# Calculated volume per atom and density of crystals of space group Pmmm

This table holds 17 crystals of space group Pmmm. Its columns give the volume per atom and density. All values came from MACE-MPA-0 calculations in MACE.

```
crystal      volume per atom (Å³)  density (g/cm³)
HfTiNbVO8                   11.69              5.9
CaPdSO                      17.50              4.6
GaPtRe2                     14.93             17.7
HfV3O8                      11.02              5.8
NbWMo6                      16.03             11.0
TaSbO5                      14.27              6.4
FeNi5                       11.08              8.7
Co5W                        11.63             11.4
ZrSi2SnO8                   10.62              5.1
TaNbV2Si4                   14.40              7.0
Ti4TaNb2Al9                 16.25              5.1
BaCaTiNbO6                  13.12              5.2
SrSiGePbO6                  11.07              7.4
FeCoNiPt                    12.60             12.1
Al4CoNi3                    11.91              6.0
Hf3GeO8                     12.06              8.4
Ta2CN                       11.07             14.5
```

Knowing the density did not help to predict the volume per atom here. The two were not clearly related. The density follows from two numbers: the mean atomic mass and the volume per atom. Divide the first by the second. In u and Å³, a factor of 1.6605 gives g/cm³. Of all the crystals, CaPdSO reached the largest volume per atom: 17.50 Å³. ZrSi2SnO8 had the smallest volume per atom: 10.62 Å³.